**Calculated densities of states near the Fermi level of crystals that contain carbon**

For 6 crystals that contain carbon, the densities of states near the Fermi level below were computed with LDA+SOC using Elk 10.4.9. The crystal structures were relaxed beforehand with PBEsol. Unlike the other columns, the mean atomic mass is fixed by the formula.

```json
[
  {"crystal": "Cd2C", "structure": "antifluorite", "mean atomic mass (u)": 78.9, "DOS within 0.2 eV of the Fermi level (states/eV per atom)": 0.1},
  {"crystal": "HfC", "structure": "rock salt", "mean atomic mass (u)": 95.3, "DOS within 0.2 eV of the Fermi level (states/eV per atom)": 0.1},
  {"crystal": "TiC", "structure": "rock salt", "mean atomic mass (u)": 29.9, "DOS within 0.2 eV of the Fermi level (states/eV per atom)": 0.1},
  {"crystal": "ZrC", "structure": "rock salt", "mean atomic mass (u)": 51.6, "DOS within 0.2 eV of the Fermi level (states/eV per atom)": 0.2},
  {"crystal": "TaC", "structure": "rock salt", "mean atomic mass (u)": 96.5, "DOS within 0.2 eV of the Fermi level (states/eV per atom)": 0.3},
  {"crystal": "YC2", "structure": "P6/mmm", "mean atomic mass (u)": 37.6, "DOS within 0.2 eV of the Fermi level (states/eV per atom)": 0.4}
]
```

The mean atomic mass does not follow the density of states near the Fermi level in any clear way here.